## Maximum atomic spin moment and band gap on the k-point mesh across crystals that contain fluorine

I ran r2SCAN calculations in VASP for 10 crystals that contain fluorine. The table gives their maximum atomic spin moment and band gap on the k-point mesh. The crystal structures had been relaxed beforehand with PBE+U, a different method from the one used here. A gap below 0.1 eV counts as zero. The mean atomic mass is simply taken from the composition.

```
crystal     structure  mean atomic mass (u)  max. spin moment of an atom (μB)  gap on the k-point mesh (eV)
NaVPdF6          P31c                    33                               1.7                          0.00
Na2CrPdF7        Imma                    31                               2.8                          0.00
CsMn4O5F        P-4m2                    41                               4.1                          0.00
NiAg5F8          R-3m                    54                               1.8                          0.00
VTlFeF6          Imma                    47                               3.8                          0.13
K6TiCr2F18       P321                    27                               2.0                          0.77
Cs3NiF5        P4/mbm                    61                               1.7                          1.09
SrCr2TlF11       I4/m                    40                               2.9                          1.47
CsInNiF6         Imma                    47                               1.8                          2.71
Rb3Cr2F9     P6_3/mmc                    38                               2.8                          3.25
```

Sorting by maximum atomic spin moment doesn't bring the mean atomic mass into any clear order. For the 3 crystals that contain nickel, I get a mean maximum atomic spin moment of 1.8 μB. The remaining ones give 2.9 μB.